Calculated net spin moment per atom, formation energy and degree of spin polarisation near the Fermi level of crystals of three elements

The net spin moment per atom, formation energy and degree of spin polarisation near the Fermi level of 10 crystals of three elements are listed in the table below. All values were calculated with PBEsol in GPAW.

| crystal | structure | net moment per atom (μB) | formation energy (eV/atom) | degree of spin polarisation (%) |
|---|---|---|---|---|
| Fe2SbBr | R-3m | 1.252 | 0.448 | 59.56 |
| In3Co4Au | P-6m2 | 0.862 | 0.389 | 64.18 |
| NiAgIr2 | P3m1 | 0.197 | 0.244 | 12.87 |
| Mn3WSb4 | P2/m | 0.955 | 0.181 | 27.57 |
| CoNiCu | C2 | 0.730 | 0.095 | 72.07 |
| MnFe2Ni5 | Cmmm | 1.380 | -0.024 | 11.14 |
| FeCoNi6 | P4/mmm | 1.053 | -0.027 | 75.50 |
| Fe2TeSe | Pmmn | 0.795 | -0.052 | 22.10 |
| FeNiP4 | P2/m | 0.091 | -0.559 | 21.40 |
| CePdAs | P6_3/mmc | 0.329 | -1.083 | 89.19 |

The degree of spin polarisation near the Fermi level is highest for CePdAs (89.19 %) and lowest for MnFe2Ni5 (11.14 %). No clear relation between formation energy and degree of spin polarisation near the Fermi level is apparent in this table. For the remaining crystals the mean degree of spin polarisation near the Fermi level is 34.83 %, whereas for the 3 crystals that contain cobalt it is 70.58 %.